# Calculated density of states near the Fermi level, surface energy and work function of films with (11-20) faces

PBEsol calculations in GPAW give the density of states near the Fermi level, surface energy and work function shown below for 12 films with (11-20) faces.

| crystal | crystal structure | film | DOS within 0.2 eV of the Fermi level (states/eV per atom) | surface energy (J/m²) | work function (eV) |
|---|---|---|---|---|---|
| NbVC2(11-20) | P-6m2 | 4.5 Å | 0.7 | 3.326 | 4.014 |
| TaNbCN(11-20) | R3m | 7.8 Å | 0.4 | 3.061 | 3.962 |
| FeMo2(11-20) | CdI2 type | 10.9 Å | 0.9 | 2.865 | 4.747 |
| TiCu(11-20) | WC type | 6.6 Å | 1.2 | 1.824 | 3.628 |
| CoPdO2(11-20) | R-3m | 7.0 Å | 0.6 | 1.728 | 4.667 |
| CoAg(11-20) | WC type | 5.3 Å | 1.1 | 1.398 | 4.415 |
| ZnAl4Pd(11-20) | R-3m | 8.3 Å | 0.4 | 1.296 | 4.474 |
| PtSn(11-20) | NiAs type | 4.1 Å | 0.6 | 1.066 | 4.699 |
| CoPtSeO(11-20) | R3m | 9.2 Å | 0.8 | 0.723 | 5.130 |
| AuSnBi(11-20) | P3m1 | 8.4 Å | 0.6 | 0.680 | 4.304 |
| BaSi2(11-20) | P6/mmm | 8.2 Å | 0.4 | 0.516 | 3.204 |
| CoNiSbI(11-20) | P3m1 | 3.9 Å | 0.9 | 0.419 | 4.297 |

The density of states near the Fermi level and the surface energy show no clear relation in this table. NbVC2(11-20) shows the highest surface energy here (3.326 J/m²), while CoNiSbI(11-20) shows the lowest (0.419 J/m²).